Calculations with r2SCAN, run in VASP, provide the lattice parameter a and density of states near the Fermi level of the 13 crystals of space group P4mm that contain nitrogen below.

```
crystal	a (Å)	DOS within 0.2 eV of the Fermi level (states/eV per atom)
Nb2Cr2CN	3.046	0.41
Hf2TiVN4	3.097	0.49
TiMoCN	3.047	0.54
ZrHfTi2N4	3.130	0.39
TiNbCN	3.097	0.40
Ba2VAsN4	4.048	0.18
Ti2Nb2CN3	3.082	0.41
Hf3SiCN3	3.177	0.23
Hf2Nb2CN3	3.169	0.33
Hf3TiCN3	3.179	0.31
Hf2TiMoN4	3.125	0.47
HfTiCN	3.146	0.24
Ba2VSbN4	4.099	0.25
```

In most pairs of crystals, the one with the larger lattice parameter a has the lower density of states near the Fermi level. One exception involves Hf2TiVN4 and Nb2Cr2CN. The lattice parameter a of Hf2TiVN4 (3.097 Å) exceeds that of Nb2Cr2CN (3.046 Å), while its density of states near the Fermi level (0.49 states/eV per atom) is higher than that of Nb2Cr2CN (0.41 states/eV per atom). The lattice parameter a hardly differs between ZrHfTi2N4 and HfTiCN, at 3.130 Å and 3.146 Å, while the density of states near the Fermi level differs clearly, at 0.39 states/eV per atom and 0.24 states/eV per atom.